## Calculated lattice parameter a and density for crystals of space group Pmm2 that contain selenium

Here are 16 crystals of space group Pmm2 that contain selenium. For each I give the lattice parameter a and density as I calculated them at the PET-MAD-S 1.6 level with UPET.

| crystal | a (Å) | density (g/cm³) |
|---|---|---|
| CsBiTeSe | 4.706 | 4.496 |
| Mg2Zn2Te3Se | 4.325 | 4.547 |
| CsLuTeSe | 4.442 | 4.651 |
| Zn4TeSe2S | 4.036 | 5.174 |
| Ba2ZrTiSe6 | 5.169 | 5.321 |
| Ge4Te2SeS | 3.991 | 5.461 |
| ZnCdTeSe | 4.270 | 5.577 |
| MgHgTeSe | 4.476 | 5.740 |
| Sn4Te2SeS | 4.308 | 5.850 |
| Ba2HfTiSe6 | 5.142 | 5.926 |
| Cd2Hg2SeS3 | 4.233 | 6.248 |
| ZnCdHg2SeS3 | 4.111 | 6.285 |
| Cd2Hg2Te2SeS | 4.461 | 6.580 |
| CdHgTeSe | 4.508 | 6.683 |
| Pb2SeS | 4.297 | 7.703 |
| Pb4Te2SeS | 4.453 | 7.826 |

Pb4Te2SeS comes out on top in density at 7.826 g/cm³, while CsBiTeSe sits at the bottom with 4.496 g/cm³. As far as I can tell, knowing the lattice parameter a of a crystal in this set tells you little about its density. If I take only the 8 crystals that contain sulfur, the density averages 6.391 g/cm³. The others average 5.368 g/cm³.